Here are 15 films that contain indium with their band gap and mean nearest-neighbour distance. The values were calculated with PBEsol, using VASP 6.6.1.

\begin{tabular}{lrrrr}
\hline
crystal & crystal structure & film & band gap (eV) & mean nearest-neighbour distance (Å) \\
\hline
Ca2In(010) & Pnma & 10.6 Å & 0.00 & 3.28 \\
GaIn2Sb2As(010) & Imm2 & 11.4 Å & 0.00 & 2.75 \\
Al2InSb3(100) & Imm2 & 6.7 Å & 0.00 & 2.70 \\
InCuAgSn(100) & Pmn2\_1 & 6.2 Å & 0.00 & 2.61 \\
In2AgAsSe2(100) & I-4m2 & 6.4 Å & 0.00 & 2.59 \\
In3As2P(100) & I-4m2 & 6.4 Å & 0.38 & 2.59 \\
Ga2In3Sb2As3(11-20) & R3m & 6.5 Å & 0.20 & 2.58 \\
InP(110) & zinc blende & 18.7 Å & 0.92 & 2.53 \\
Ga2InSb2P(100) & I-4m2 & 4.3 Å & 0.32 & 2.49 \\
Al2GaIn2As5(010) & Cm & 6.2 Å & 0.27 & 2.49 \\
InAuCl2(001) & – & 9 Å, Au at the surface & 2.62 & 2.42 \\
Ga3InAs2P2(010) & Cm & 8.0 Å & 1.06 & 2.39 \\
AlGaIn3P5(010) & Imm2 & 4.0 Å & 1.59 & 2.38 \\
AlGaInP3(11-20) & P3m1 & 5.9 Å & 0.51 & 2.37 \\
YGa2InN4(010) & – & 12 Å, Y at the surface & 0.72 & 2.00 \\
\hline
\end{tabular}

The band gap and the mean nearest-neighbour distance mostly move in opposite directions here, with a larger band gap usually meaning a smaller mean nearest-neighbour distance. An example that does not fit is InAuCl2(001), whose band gap of 2.62 eV is larger than the 0.72 eV of YGa2InN4(010), while its mean nearest-neighbour distance, at 2.42 Å, is larger than the 2.00 Å of YGa2InN4(010). A further case is In3As2P(100) compared with Al2GaIn2As5(010). Its band gap is larger, 0.38 eV rather than 0.27 eV, while its mean nearest-neighbour distance is larger, 2.59 Å rather than 2.49 Å. The mean nearest-neighbour distance is largest for Ca2In(010) (3.28 Å) and smallest for YGa2InN4(010) (2.00 Å).